We calculated the density and volume per atom of 14 crystals that contain antimony with PET-OMat-S. The calculations were run in UPET 0.3.1, and the results are collected in the table below. The mean atomic mass needs no calculation of this kind, since it is fixed by the formula of each crystal.

| crystal | structure | mean atomic mass (u) | density (g/cm³) | volume per atom (Å³) |
|---|---|---|---|---|
| InNi2Sb | Pmn2_1 | 88.49 | 8.7 | 17.0 |
| MnPtSb | P4_2/mmc | 123.93 | 10.0 | 20.6 |
| TmNiSb | half-Heusler | 116.46 | 9.3 | 20.7 |
| GaInSbN | R3m | 80.08 | 5.9 | 22.4 |
| Al3Ga2SbAs4 | R3m | 64.18 | 4.3 | 24.9 |
| LiAgSnSbAs | Pmm2 | 86.04 | 5.5 | 26.1 |
| Ga7Sb6N | R3m | 88.04 | 5.3 | 27.5 |
| NiSnSb2 | R3m | 105.23 | 6.1 | 28.8 |
| GaIn5SbAs4P | Pm | 91.35 | 5.2 | 29.2 |
| SrMg2Sb2 | P-3m1 | 75.95 | 4.1 | 30.8 |
| Ga2In2Sb3P | R3m | 95.67 | 5.1 | 31.0 |
| Al2In3Sb3As2 | Imm2 | 91.35 | 4.9 | 31.1 |
| Al5InSb6 | P3m1 | 81.69 | 4.3 | 31.2 |
| AlIn4Sb5 | I-4 | 109.51 | 5.2 | 35.2 |

The highest density in the table belongs to MnPtSb (10.0 g/cm³). The lowest density belongs to SrMg2Sb2 (4.1 g/cm³). The volume per atom and the density tend to run in opposite directions here. Where the volume per atom is larger, the density is mostly lower. GaIn5SbAs4P and Al3Ga2SbAs4 show an exception. The volume per atom is larger for GaIn5SbAs4P (29.2 Å³, against 24.9 Å³ for Al3Ga2SbAs4), yet the density of GaIn5SbAs4P is higher: 5.2 g/cm³ against 4.3 g/cm³. GaIn5SbAs4P has more volume per atom than Al3Ga2SbAs4 and is still denser. The heavier atoms of GaIn5SbAs4P, with a mean mass of 91.35 u compared with 64.18 u, account for this, since density is mean atomic mass divided by volume per atom. Averaged over the 3 crystals that contain nickel, the density is 8.0 g/cm³, compared with 5.4 g/cm³ for the rest.